A table of minimum direct gap and effective hole mass for crystals that contain selenium

We report the minimum direct gap and effective hole mass of 11 crystals that contain selenium, calculated at the PBE+D3 level with GPAW. The crystal structures were relaxed beforehand with PBEsol. Mean atomic masses are taken from the chemical formulas rather than from the calculations.

| crystal | structure | mean atomic mass (u) | minimum direct gap (eV) | hole mass (mₑ) |
|---|---|---|---|---|
| BeSe | zinc blende | 43.99 | 4.364 | 0.345 |
| Zn4SeS3 | Pm | 54.58 | 1.882 | 0.386 |
| Zn4SeS3 | P3m1 | 54.58 | 1.674 | 0.387 |
| MgZnSe2 | R3m | 61.91 | 1.673 | 0.311 |
| Zn3CdSeS3 | R3m | 60.46 | 1.546 | 0.340 |
| SiSnSe4 | C2 | 77.11 | 1.008 | 0.979 |
| Cd4SeS3 | Pm | 78.10 | 0.981 | 0.301 |
| Cd4SeS3 | P3m1 | 78.10 | 0.803 | 0.311 |
| Zn2Cd2SeS3 | P3m1 | 66.34 | 0.767 | 0.375 |
| Zn2TeSe | P3m1 | 84.33 | 0.577 | 0.227 |
| Zn3Hg3SeS5 | P3m1 | 86.43 | 0.450 | 0.181 |

The mean atomic mass and the effective hole mass broadly move in opposite directions: where the mean atomic mass is higher, the effective hole mass is mostly smaller. SiSnSe4 and BeSe go against this trend: SiSnSe4 has the higher mean atomic mass of the two (77.11 u against 43.99 u), yet its effective hole mass is larger (0.979 mₑ against 0.345 mₑ).

The effective hole mass ranges from 0.181 mₑ for Zn3Hg3SeS5 to 0.979 mₑ for SiSnSe4. For SiSnSe4 and Cd4SeS3 (Pm), the mean atomic mass is almost the same (77.11 u and 78.10 u), while the effective hole mass differs markedly (0.979 mₑ and 0.301 mₑ).

Not all of these crystals are known to be makeable, since calculations of this kind cannot show that, and some exist only on paper.